Calculated density of states near the Fermi level and mean nearest-neighbour distance for films with (111) faces

The following density of states near the Fermi level and mean nearest-neighbour distance of 9 films with (111) faces were calculated with VASP at the r2SCAN level.

| crystal | crystal structure | film | DOS within 0.2 eV of the Fermi level (states/eV per atom) | mean nearest-neighbour distance (Å) |
|---|---|---|---|---|
| Pd(111) | fcc | 8.9 Å | 2.3 | 2.76 |
| Sr(111) | bcc | 8.1 Å | 1.6 | 4.05 |
| Ru2P(111) | antifluorite | 6.3 Å | 1.3 | 2.37 |
| Ni(111) | fcc | 10.2 Å | 1.0 | 2.45 |
| HgPt3(111) | Cu3Au type | 9.2 Å | 1.0 | 2.79 |
| Cr(111) | bcc | 4.1 Å | 0.7 | 2.16 |
| Al(111) | fcc | 14.0 Å | 0.4 | 2.82 |
| Ga2Au(111) | antifluorite | 14.0 Å | 0.4 | 2.63 |
| Cu3Ag(111) | Cu3Au type | 4.3 Å | 0.3 | 2.53 |

Pd(111) has the highest density of states near the Fermi level in the table (2.3 states/eV per atom), and Cu3Ag(111) has the lowest density of states near the Fermi level (0.3 states/eV per atom). No clear link between density of states near the Fermi level and mean nearest-neighbour distance appears among these crystals.